Calculated values of longitudinal speed of sound and formation energy are given below for 15 crystals that contain cobalt. All were obtained with MACE-MPA-0 in MACE 0.3.16.

```
crystal                longitudinal speed of sound (km/s)  formation energy (eV/atom)
CoCuSn8 (C222)                                       3.23                     −0.0172
HfCo2Cu (P3m1)                                       3.66                      0.2671
Co4PtRu2Si2Ge2 (P3m1)                                5.19                     −0.2394
Al2CoPt (Imm2)                                       5.23                     −0.7584
TiAlCoAg (P4mm)                                      5.33                     −0.2875
Co2PtRh (R-3m)                                       5.40                      0.0246
Cd2Co3Ni3C2 (P4mm)                                   5.45                      0.0867
Co2Cu (I4/mmm)                                       5.57                      0.1086
Ti2Co3Pt3 (R-3m)                                     5.59                     −0.5676
FeCoNi2 (Pmm2)                                       6.06                     −0.0550
Mg2Co3Cu3C2 (P-4m2)                                  6.07                      0.0977
Al2Co (CdI2 type)                                    6.17                     −0.2173
MnCoNi2B2 (Fmm2)                                     6.53                     −0.2815
Al3CoRh (P3m1)                                       6.57                     −0.6475
FeCo (CsCl type)                                     6.65                     −0.0626
```

Within this set, the longitudinal speed of sound cannot be inferred from the formation energy, as no clear relation between them is seen. For FeCo, a longitudinal speed of sound of 6.65 km/s is obtained, the highest in the table. The lowest, 3.23 km/s, is obtained for CoCuSn8.